The following data cover 9 crystals that contain indium. Their volume per atom, estimated Vickers hardness and bulk modulus were calculated with optB88-vdW, using CP2K. Unlike the other values, the mean atomic mass is fixed by the formula and was not calculated.

<table>
<tr><th>crystal</th><th>mean atomic mass (u)</th><th>volume per atom (Å³)</th><th>estimated Vickers hardness (GPa)</th><th>bulk modulus (GPa)</th></tr>
<tr><td>InAlN2 (P3m1)</td><td>42.45</td><td>13.342</td><td>11</td><td>150</td></tr>
<tr><td>AlInAsP (P3m1)</td><td>61.92</td><td>25.002</td><td>5</td><td>62</td></tr>
<tr><td>AlGaInAs3 (P3m1)</td><td>72.72</td><td>25.805</td><td>5</td><td>57</td></tr>
<tr><td>AlInSbAs (P3m1)</td><td>84.62</td><td>30.033</td><td>4</td><td>48</td></tr>
<tr><td>AlIn2Sb2P (I-4m2)</td><td>88.52</td><td>31.101</td><td>4</td><td>46</td></tr>
<tr><td>InBSb2 (R3m)</td><td>92.29</td><td>27.544</td><td>3</td><td>48</td></tr>
<tr><td>AlIn2Sb2As (I-4m2)</td><td>95.84</td><td>32.289</td><td>3</td><td>44</td></tr>
<tr><td>AlGaInSb3 (P3m1)</td><td>96.13</td><td>32.613</td><td>4</td><td>42</td></tr>
<tr><td>In2SbAs (R3m)</td><td>106.58</td><td>33.503</td><td>3</td><td>41</td></tr>
</table>

Of the crystals listed, InAlN2 has the highest bulk modulus (150 GPa) and In2SbAs the lowest bulk modulus (41 GPa). Where the volume per atom is larger, the bulk modulus is generally lower. For the 6 crystals that contain antimony, the bulk modulus averages 45 GPa. The remaining entries average 90 GPa. The calculations do not indicate whether all the crystals can be prepared, and some have so far existed only on paper.